**A table of electron affinity, ionisation energy and band gap for films that contain carbon**

Each row of the table is one of 16 films that contain carbon, and the columns give the electron affinity, ionisation energy and band gap. These numbers were not measured but calculated, with PBEsol in VASP 6.6.1. The crystal structures used here were relaxed beforehand with a different method, PBE.

```
crystal            crystal structure             film  electron affinity (eV)  ionisation energy (eV)  band gap (eV)
SiGe2C(11-20)                   P3m1            7.2 Å                    4.56                     4.7          0.174
Si3C(11-20)                     P3m1            6.8 Å                    4.55                     4.7          0.162
SiGeC(11-20)                    P3m1           10.0 Å                    4.46                     4.7          0.195
Si5Ge2C(100)                     I-4            5.3 Å                    4.29                     4.9          0.607
Si2GeC(11-20)                    R3m            3.4 Å                    4.27                     4.9          0.577
GeSn2C(11-20)                   P3m1            7.9 Å                    4.17                     4.5          0.343
Si2Ge2SnC(100)                  Imm2            3.8 Å                    4.13                     4.9          0.807
Si2GeSnC2(11-20)                P3m1            3.5 Å                    4.12                     4.7          0.580
Si4Ge2SnC3(11-20)                R3m            3.5 Å                    4.11                     4.7          0.582
SnGeSiC(11-20)                   R3m            3.8 Å                    4.09                     4.9          0.817
Al2TeC(11-20)                    R3m           11.0 Å                    4.07                     4.6          0.572
BaCd2TeC(11-20)                 P3m1            6.6 Å                    3.49                     4.2          0.720
TiC(110)                 zinc blende           10.0 Å                    3.43                     3.7          0.235
Al4C3(11-20)                    R-3m            6.7 Å                    3.37                     4.8          1.421
SiC(110)                 zinc blende  6.2 Å, H-capped                    2.79                     5.1          2.342
SnC(11-20)                  wurtzite  7.2 Å, H-capped                    2.34                     4.8          2.433
```

Of all the crystals in the table, SiGe2C(11-20) has the largest electron affinity, at 4.56 eV, and SnC(11-20) has the smallest electron affinity, at 2.34 eV. Comparing any two crystals in the table, the one with the larger band gap will usually have the smaller electron affinity. This is a general pattern rather than a rule without exceptions. Si5Ge2C(100) does not follow this pattern. Its band gap of 0.607 eV is larger than the 0.235 eV of TiC(110), yet its electron affinity, 4.29 eV, is larger than that of TiC(110) (3.43 eV). Let us look at one more case that does not follow the pattern. For Si2Ge2SnC(100) the band gap is 0.807 eV and for Al2TeC(11-20) it is 0.572 eV, so Si2Ge2SnC(100) has the larger band gap. Even so, its electron affinity of 4.13 eV is larger than the value of 4.07 eV for Al2TeC(11-20). On average, the electron affinity is 4.24 eV for the 9 crystals that contain germanium and 3.43 eV for all the others.